# Calculated estimated Vickers hardness and volume per atom for crystals that contain arsenic

The estimated Vickers hardness and volume per atom in the following table were computed in UPET 0.3.1 with PET-MAD-S 1.6+D3(BJ), for 9 crystals that contain arsenic.

```
crystal            estimated Vickers hardness (GPa)  volume per atom (Å³)
Al2B3As5 (Cm)                                    11                  16.8
Al5As3P2 (I-4m2)                                  7                  21.6
Al5InAs2P4 (Cm)                                   6                  21.8
GaAlAs2 (P3m1)                                    6                  22.5
Al4SbAsP2 (Pmm2)                                  6                  22.8
Ga3In2As5 (C2)                                    5                  24.5
AlGa3In3As7 (R3m)                                 5                  24.8
In4SbAs2P (Cm)                                    4                  28.8
In3SbAsP (Pm)                                     4                  29.0
```

Looking down the columns, the crystals with the higher estimated Vickers hardness usually have the smaller volume per atom. On average, the volume per atom is 21.7 Å³ for the 6 crystals that contain aluminium and 27.4 Å³ for the remaining ones. The volume per atom ranges from 16.8 Å³ for Al2B3As5 to 29.0 Å³ for In3SbAsP.